## Crystals that contain phosphorus compared by density of states near the Fermi level and density

Listed here are 15 crystals that contain phosphorus with their density of states near the Fermi level and density, all calculated at the r2SCAN+SOC level using the unnamed plane-wave code.

| crystal | structure | DOS within 0.2 eV of the Fermi level (states/eV per atom) | density (g/cm³) |
|---|---|---|---|
| TaP | P6_3/mmc | 0.585 | 11.1 |
| Ta2P3 | P-6m2 | 0.600 | 8.9 |
| TaSiP | P4/nmm | 0.220 | 8.8 |
| TaNbP2 | Pmma | 0.560 | 8.7 |
| Lu2BiP | P4/nmm | 0.150 | 8.6 |
| ThP2 | P4/nmm | 0.400 | 7.4 |
| MoP | WC type | 0.374 | 7.3 |
| Li2AuP | P6_3/mmc | 0.077 | 6.6 |
| AlGa3Bi3P | Pmm2 | 0.069 | 6.4 |
| MoP2 | C2/m | 0.224 | 6.0 |
| InP | rock salt | 0.502 | 5.8 |
| VP | P6_3/mmc | 0.947 | 5.0 |
| AlGa3PN3 | P3m1 | 0.043 | 4.9 |
| Ba3P | P6_3/mcm | 0.927 | 3.1 |
| K4PbP2 | R-3m | 0.881 | 2.7 |

At the top end, VP reaches a density of states near the Fermi level of 0.947 states/eV per atom, and at the bottom end AlGa3PN3 has 0.043 states/eV per atom. Knowing the density of a crystal here says little about its density of states near the Fermi level. Ta2P3 and TaSiP are close in density, 8.9 g/cm³ against 8.8 g/cm³, but not in density of states near the Fermi level, 0.600 states/eV per atom against 0.220 states/eV per atom.